**Poisson's ratio and volume per atom of crystals that contain cobalt**

The table below lists the Poisson's ratio and volume per atom of 7 crystals that contain cobalt, all calculated with PET-OMat-S in UPET.

\begin{tabular}{lrrr}
\hline
crystal & structure & Poisson's ratio & volume per atom (Å³) \\
\hline
Co3Ge & Cu3Au type & 0.360 & 11.4 \\
CaCo2O6 & P-31m & 0.320 & 11.5 \\
Co2Ni5Pt & I4/mmm & 0.281 & 11.5 \\
Co2RhRu & C2/m & 0.224 & 12.5 \\
Fe3Co2Pt3 & P-4m2 & 0.278 & 13.2 \\
TiCoP & half-Heusler & 0.268 & 13.5 \\
CoPd2Si6 & Immm & 0.435 & 14.9 \\
\hline
\end{tabular}

Knowing the volume per atom of a crystal here tells us little about its Poisson's ratio. No crystal here has a Poisson's ratio above that of CoPd2Si6, 0.435, and none falls below that of Co2RhRu, 0.224.